How crystals of space group R-3m compare in band gaps

None of the numbers below were measured. The band gaps of these 8 crystals of space group R-3m were calculated with rev-vdW-DF2 in CP2K 2026.2. The structures themselves were not relaxed in these calculations. That step had been done earlier with r2SCAN. Mean atomic masses need no calculations of this kind, since the formula fixes them.

| crystal | band gap (eV) | mean atomic mass (u) |
|---|---|---|
| NaBiF4 | 4.571 | 51.3 |
| NaAsF4 | 4.008 | 29.0 |
| NaPF4 | 3.226 | 21.7 |
| Sc3AlN4 | 0.215 | 27.2 |
| Zr3C2 | 0.000 | 59.5 |
| Zr3Nb2N5 | 0.000 | 53.0 |
| Hf5N4 | 0.000 | 105.4 |
| Hf3N2 | 0.000 | 112.7 |

The 3 crystals that contain sodium have a mean band gap of 3.935 eV, compared with 0.043 eV for the rest. Crystals with a larger band gap tend to have a lower mean atomic mass, though not in every case. Compare NaBiF4 with NaPF4. NaBiF4 has a larger band gap, 4.571 eV against 3.226 eV, and still its mean atomic mass, at 51.3 u, is higher than that of NaPF4, at 21.7 u.